Band gap, ionisation energy and electron affinity of films that contain aluminium

We calculated the band gap, ionisation energy and electron affinity of 7 films that contain aluminium with PBE+D4 in CP2K, and the results are listed below. The crystal structures had been relaxed beforehand with PBE.

```
crystal              crystal structure                    film  band gap (eV)  ionisation energy (eV)  electron affinity (eV)
AlGaO3(001)                       C2/m                  22.4 Å           1.43                     7.2                    5.72
Al2CS(11-20)                      R-3m                   9.6 Å           0.17                     4.8                    4.62
AlAs(110)                  zinc blende                  10.1 Å           0.82                     5.4                    4.57
Al8BiSbAs4P2(11-20)                  –  8 Å, Bi at the surface           0.93                     5.1                    4.15
Al2InAs2P(100)                    Imm2                   8.2 Å           1.27                     5.4                    4.12
Al9As2PN6(100)                       –  10 Å, P at the surface           1.30                     5.3                    3.97
Al5As3P2(11-20)                    R3m                   4.0 Å           2.12                     5.8                    3.65
```

On the whole, crystals with a larger band gap also have a higher ionisation energy, though not every pair follows this. Not every crystal fits, though. Al9As2PN6(100) has a larger band gap than AlAs(110) (1.30 eV against 0.82 eV), yet a lower ionisation energy (5.3 eV against 5.4 eV). Looking down the ionisation energy column, the largest value belongs to AlGaO3(001) (7.2 eV) and the smallest to Al2CS(11-20) (4.8 eV).